# Calculated density of states near the Fermi level and substitution energy of point defects in crystals that contain niobium

Listed below are 16 point defects in crystals that contain niobium together with their density of states near the Fermi level and substitution energy. These values were obtained from calculations with r2SCAN performed in VASP 6.6.1.

```
crystal     crystal structure                      defect  DOS within 0.4 eV of the Fermi level (states/eV per atom)  substitution energy (eV)
TaNbN2                  P-6m2   S-doped, cell of 48 atoms                                                       0.16                       3.6
Nb3Se4                 P6_3/m  Te-doped, cell of 42 atoms                                                       0.43                       1.3
Ti2NbN3                I4/mmm   W-doped, cell of 30 atoms                                                       0.43                       2.4
Nb3Sn                   Pm-3n  Hf-doped, cell of 32 atoms                                                       1.09                       0.1
NbAlRu2               Heusler  Zn-doped, cell of 32 atoms                                                       0.24                       1.5
TiNb2Mo3               P4/mmm  Ta-doped, cell of 24 atoms                                                       1.03                      -0.1
NbWSi2C4                 P3m1   B-doped, cell of 32 atoms                                                       0.33                       0.6
TiNbAl2Ru4             P4/mmm  Ga-doped, cell of 32 atoms                                                       0.60                       0.6
HfNbCN                    R3m   W-doped, cell of 28 atoms                                                       0.31                       2.0
Nb2Si3C5                 P3m1   B-doped, cell of 40 atoms                                                       0.32                       1.0
Nb2SnC               P6_3/mmc   P-doped, cell of 32 atoms                                                       0.48                       0.7
NbIr                   P4/mmm  Zr-doped, cell of 32 atoms                                                       0.79                      -0.4
TaNb2N3                  Cmcm   H-doped, cell of 24 atoms                                                       0.31                       3.6
NbN                   WC type  Ni-doped, cell of 36 atoms                                                       0.16                       3.7
Ti3NbO8                  Pmm2  Bi-doped, cell of 24 atoms                                                       0.30                       5.2
Ba2TiNbO6              P4/mmm   P-doped, cell of 30 atoms                                                       0.19                       6.2
```

The 5 crystals that contain nitrogen had a mean density of states near the Fermi level of 0.27 states/eV per atom, against 0.53 states/eV per atom for the others. A tendency was apparent for the substitution energy to be lower in crystals whose density of states near the Fermi level was higher. This did not hold for W-doped Ti2NbN3 and B-doped Nb2Si3C5. The density of states near the Fermi level of W-doped Ti2NbN3, 0.43 states/eV per atom, exceeded that of B-doped Nb2Si3C5, 0.32 states/eV per atom, but the substitution energy of W-doped Ti2NbN3 was higher, at 2.4 eV against 1.0 eV. A further exception was H-doped TaNb2N3, which had a higher density of states near the Fermi level than Zn-doped NbAlRu2 (0.31 states/eV per atom against 0.24 states/eV per atom), yet its substitution energy of 3.6 eV was higher than that of Zn-doped NbAlRu2, at 1.5 eV.

The defects were treated as neutral, and their energies referred to atoms exchanged with the pure elements.